The following table summarizes calculated formation energy, Debye temperature and bulk modulus for 8 crystals that contain arsenic. The calculations employed MACE-MPA-0 as implemented in MACE 0.3.16.

```
crystal                formation energy (eV/atom)  elastic Debye temperature (K)  bulk modulus (GPa)
AlGa3Bi3As (Pmm2)                         −0.0474                          173.7                44.1
Cu3AsSe4 (P-43m)                          −0.1454                          182.4                52.8
AsTe (rock salt)                           0.0680                          226.8                54.6
ZnIrAs2 (R3m)                              0.0271                          118.1                55.1
LaAs (rock salt)                          −1.5745                          284.8                62.0
Ga3As2P (I-4m2)                           −0.3713                          332.6                71.4
ScNiAs (half-Heusler)                     −0.9766                          439.2               134.8
Ta5NbAs2P4 (Cm)                           −0.7628                          442.1               206.9
```

- With some exceptions, the crystals with a higher formation energy show a lower Debye temperature.
- A counterexample is given by AsTe and AlGa3Bi3As. With a formation energy of 0.0680 eV/atom, AsTe exceeds AlGa3Bi3As (−0.0474 eV/atom) in this respect, but its Debye temperature, 226.8 K, is higher than the 173.7 K found for AlGa3Bi3As.
- The highest formation energy in the table, 0.0680 eV/atom, belongs to AsTe, and the lowest, −1.5745 eV/atom, to LaAs.